Computed basal-plane phonon-limited resistivity at 300 K, minimum optical phonon frequency and elastic constant C13 for crystals that contain hafnium

For 13 crystals that contain hafnium, the basal-plane phonon-limited resistivity at 300 K, minimum optical phonon frequency and elastic constant C13 were calculated with PBEsol. The calculations were performed with the unnamed code, and the results are collected in the table.

```
crystal     structure  basal-plane phonon-limited resistivity at 300 K (μΩ cm)  min. optical phonon at Γ (cm⁻¹)  C13 (GPa)
HfTiC             R3m                                                     21.9                           212.74         73
ZrHf2NbN4       I-4m2                                                     26.6                           128.66        112
HfTi2CN2         I4mm                                                     15.4                           166.75        114
HfTiC2       I4_1/amd                                                     18.1                           174.16        115
ZrHf3N4        I4/mmm                                                     11.1                           115.53        115
Zr2HfTiN4       I-4m2                                                     18.5                           150.89        115
ZrHfN2         P4/nmm                                                     11.8                           115.56        116
HfTa3Al2C2       P3m1                                                     16.0                            61.89        118
ZrHf3N4         P-6m2                                                     26.7                            93.90        135
HfVMoC2           R3m                                                     21.7                           115.83        146
HfV2C3          P-3m1                                                     66.6                           140.75        165
ZrHf2TaN4        P3m1                                                     73.8                            87.33        166
HfTa2C3         P-3m1                                                     17.1                           108.15        188
```

Of the crystals listed, HfTa2C3 has the highest elastic constant C13 (188 GPa) and HfTiC the lowest elastic constant C13 (73 GPa). In general, a higher minimum optical phonon frequency is accompanied by a lower elastic constant C13.

An exception to this trend is HfV2C3: its minimum optical phonon frequency is higher than that of ZrHf3N4 (I4/mmm) (140.75 cm⁻¹ vs 115.53 cm⁻¹), yet its elastic constant C13 is higher (165 GPa vs 115 GPa). Another deviation is observed for HfTiC2 and ZrHf2NbN4. The higher minimum optical phonon frequency is obtained for HfTiC2 (174.16 cm⁻¹, against 128.66 cm⁻¹ for ZrHf2NbN4), but the elastic constant C13 of HfTiC2, 115 GPa, is higher than the value of 112 GPa obtained for ZrHf2NbN4. Among the crystals in the table, 3 contain tantalum. Their mean elastic constant C13 is 157 GPa, while that of the others is 121 GPa.

From calculations of this kind it is not apparent whether all of these crystals can be made. Some of them exist only on paper.